**Point defects in crystals that contain platinum: calculated maximum shift of a host atom and outward shift of the neighbours**

We calculate the maximum shift of a host atom and outward shift of the neighbours of 7 point defects in crystals that contain platinum with MEAM, using LAMMPS, and collect the results in the table below.

| crystal | crystal structure | defect | max. shift of a host atom (Å) | mean outward shift of neighbours (Å) |
|---|---|---|---|---|
| NiPt | P4/mmm | Pt vacancy, cell of 31 atoms | 0.05 | -0.011 |
| Cu5Pt | Cmmm | Pt-on-Cu antisite (site 3 of 3), cell of 36 atoms | 0.04 | 0.029 |
| TiPt | Pmma | Pt-on-Ti antisite, cell of 32 atoms | 0.04 | -0.013 |
| FePt | P4/mmm | Pt vacancy, cell of 31 atoms | 0.03 | -0.017 |
| PtMo | WC type | Pt-on-Mo antisite, −1% biaxial strain in the (0001) plane, cell of 36 atoms | 0.02 | -0.006 |
| Cu3Pt | Cu3Au type | Pt vacancy, cell of 31 atoms | 0.01 | -0.015 |
| VPt3 | Cu3Au type | V vacancy, cell of 31 atoms | 0.01 | -0.007 |

The outward shift of the neighbours and the maximum shift of a host atom show no clear relation in this table.